Computed values of longitudinal speed of sound, mean nearest-neighbour distance and Poisson's ratio for elemental crystals

Listed below are the longitudinal speed of sound, mean nearest-neighbour distance and Poisson's ratio of 12 elemental crystals. None of the values is taken from experiment: each was calculated with PET-MAD-S 1.6, with UPET used for the runs.

```
crystal       longitudinal speed of sound (km/s)  mean nearest-neighbour distance (Å)  Poisson's ratio
C (diamond)                               17.314                                 1.54           0.0765
Si (diamond)                               8.355                                 2.36           0.2342
Si (Cmcm)                                  8.189                                 2.35           0.2411
S (Pm-3m)                                  5.630                                 2.57           0.4221
Ti (hcp)                                   5.462                                 2.89           0.3665
Ti (fcc)                                   5.019                                 2.93           0.3910
Ge (Pm-3m)                                 4.394                                 2.67           0.2758
Pd (fcc)                                   4.368                                 2.76           0.3960
Ag (fcc)                                   3.477                                 2.91           0.3400
Sn (diamond)                               3.388                                 2.85           0.2851
Te (P4/mmm)                                3.018                                 3.19           0.4123
Au (fcc)                                   2.833                                 2.93           0.4119
```

The mean nearest-neighbour distance and the Poisson's ratio are seen to rise together in most cases, so that crystals with a larger mean nearest-neighbour distance tend to show a higher Poisson's ratio. Exceptions do occur. For Ag, a mean nearest-neighbour distance of 2.91 Å is found together with a Poisson's ratio of 0.3400, and for S, a mean nearest-neighbour distance of 2.57 Å together with a Poisson's ratio of 0.4221. Thus Ag has the larger mean nearest-neighbour distance, but its Poisson's ratio is lower. Of the crystals listed, S has the highest Poisson's ratio (0.4221), while C has the lowest Poisson's ratio (0.0765).